For 16 crystals that contain germanium, the table gives the density and formation energy as calculated with PBE in VASP.

```json
[
  {"crystal": "SiGe3O8", "structure": "P-4m2", "density (g/cm³)": 2.56, "formation energy (eV/atom)": -1.81},
  {"crystal": "WGeO4", "structure": "I-4m2", "density (g/cm³)": 6.19, "formation energy (eV/atom)": -1.70},
  {"crystal": "SiGePb2O8", "structure": "C2/m", "density (g/cm³)": 7.58, "formation energy (eV/atom)": -1.34},
  {"crystal": "BaHfGeCl", "structure": "R3m", "density (g/cm³)": 6.40, "formation energy (eV/atom)": -0.77},
  {"crystal": "Ti4Ni4PtSiGe2", "structure": "Pm", "density (g/cm³)": 7.79, "formation energy (eV/atom)": -0.66},
  {"crystal": "TlGeI3", "structure": "Cmcm", "density (g/cm³)": 5.69, "formation energy (eV/atom)": -0.57},
  {"crystal": "Ni2Pt6Si3Ge", "structure": "Pm", "density (g/cm³)": 13.67, "formation energy (eV/atom)": -0.52},
  {"crystal": "Ti4Si3Ge", "structure": "R3", "density (g/cm³)": 4.64, "formation energy (eV/atom)": -0.50},
  {"crystal": "Ni2Pd2SiGe3", "structure": "Pm", "density (g/cm³)": 8.07, "formation energy (eV/atom)": -0.39},
  {"crystal": "GeS2", "structure": "Fdd2", "density (g/cm³)": 2.58, "formation energy (eV/atom)": -0.33},
  {"crystal": "ZrGe2Sn", "structure": "P3m1", "density (g/cm³)": 6.06, "formation energy (eV/atom)": -0.07},
  {"crystal": "Ge5Te4S", "structure": "I4/mmm", "density (g/cm³)": 5.79, "formation energy (eV/atom)": -0.06},
  {"crystal": "Si3Ge5", "structure": "Cm", "density (g/cm³)": 4.16, "formation energy (eV/atom)": 0.03},
  {"crystal": "Cu2GeSbP", "structure": "P4mm", "density (g/cm³)": 5.88, "formation energy (eV/atom)": 0.13},
  {"crystal": "Ge3Sn8C3", "structure": "Cm", "density (g/cm³)": 5.89, "formation energy (eV/atom)": 0.71},
  {"crystal": "GeSn6C9", "structure": "R3m", "density (g/cm³)": 6.07, "formation energy (eV/atom)": 1.01}
]
```

Across the table, formation energy and density vary without a clear pattern between them. Averaging the formation energy gives -1.62 eV/atom over the 3 crystals that contain oxygen and -0.15 eV/atom over the others.

PBE typically overestimates volumes slightly, so the densities it gives are slightly too low.